Mean nearest-neighbour distance and density in crystals that contain lead

Listed here are 18 crystals that contain lead with their mean nearest-neighbour distance and density, as calculated with PET-MAD-S 1.6 in UPET. The column of mean atomic mass needs no calculation, since the formula fixes it.

| crystal | structure | mean nearest-neighbour distance (Å) | density (g/cm³) | mean atomic mass (u) |
|---|---|---|---|---|
| Ca3PbF8 | P4/mmm | 2.3927 | 4.59 | 40 |
| ZrSi2PbO8 | Pmmm | 1.8968 | 6.18 | 40 |
| Cu4PbP10 | R3m | 2.2446 | 4.57 | 51 |
| Sn3PbO8 | Cmmm | 2.0721 | 7.61 | 58 |
| SnPbO3 | P4mm | 2.1416 | 9.01 | 75 |
| LiPbP | P4_2/mmc | 2.5524 | 5.18 | 82 |
| Ti3Pb | P6_3/mmc | 2.9003 | 7.79 | 88 |
| SiGe2Pb | P3m1 | 2.4924 | 5.99 | 95 |
| ZnBePb2As4 | I-4 | 2.4138 | 6.55 | 99 |
| Cd4Pb4SeS7 | Cm | 2.6314 | 5.65 | 99 |
| SnPbSe2 | R3m | 2.8792 | 6.71 | 121 |
| Sn5PbTe6 | C2/m | 3.1904 | 6.56 | 131 |
| GeSnPb2 | R3m | 2.7972 | 7.10 | 151 |
| SiPb3 | P3m1 | 2.7673 | 7.55 | 162 |
| Pb2Bi2Te5 | Cm | 3.0636 | 7.36 | 163 |
| NbPb2 | P6_222 | 3.0211 | 12.11 | 169 |
| BaPtPb | P-6m2 | 3.0443 | 9.63 | 180 |
| TlPt5Pb | P4/mmm | 2.8084 | 17.76 | 198 |

The mean nearest-neighbour distance ranges from 1.8968 Å for ZrSi2PbO8 to 3.1904 Å for Sn5PbTe6. On the whole, the mean atomic mass is higher where the mean nearest-neighbour distance is larger. Sn5PbTe6 has a larger mean nearest-neighbour distance than TlPt5Pb (3.1904 Å against 2.8084 Å), yet its mean atomic mass is lower: 131 u against 198 u. Likewise, Ti3Pb runs against the tendency when set beside SiPb3: its mean nearest-neighbour distance is larger (2.9003 Å against 2.7673 Å), while its mean atomic mass is lower (88 u against 162 u).